This table gives calculated values of the elastic constant C11 and elastic constant C44 for 14 crystals that contain aluminium. The calculations used MACE-MPA-0 and were carried out in MACE. Of the quantities listed, the mean atomic mass alone is taken from the formula and not from the calculations.

```
crystal,structure,C11 (GPa),C44 (GPa),mean atomic mass (u)
VAlFe2,Heusler,365.00,146,47.40
Nb6AlSiC4,P-6m2,356.89,131,55.05
AlCoRu,I4mm,238.70,128,62.33
TaAlPb2O6,P4/mmm,304.30,105,71.83
Ti4AlInN2,P-6m2,273.34,90,45.16
TiAl2Ni,Heusler,199.89,79,40.13
Lu2AlGaO6,R3,312.09,75,54.26
Nb6AlPt,Pm-3,307.10,72,97.44
Sr3Al2O6,I4/mmm,188.20,70,37.53
AlCu2Ag,F-43m,112.24,65,65.49
YSc2Al2Sb5,R3m,85.69,35,84.16
Al4Sb3As,P-43m,79.99,34,68.52
AlGaHgO4,R3m,208.71,28,51.61
ZrAlSiC,P4/mmm,210.73,10,39.58
```

The elastic constant C11 and the elastic constant C44 vary largely in the same direction: a higher elastic constant C11 usually coincides with a higher elastic constant C44. One deviation concerns Lu2AlGaO6 and AlCoRu. The elastic constant C11 is higher for Lu2AlGaO6, at 312.09 GPa against 238.70 GPa, but the elastic constant C44 of Lu2AlGaO6, 75 GPa, is lower than that of AlCoRu, 128 GPa. Among the crystals in the table, VAlFe2 has the highest elastic constant C44, at 146 GPa, and ZrAlSiC has the lowest elastic constant C44, at 10 GPa.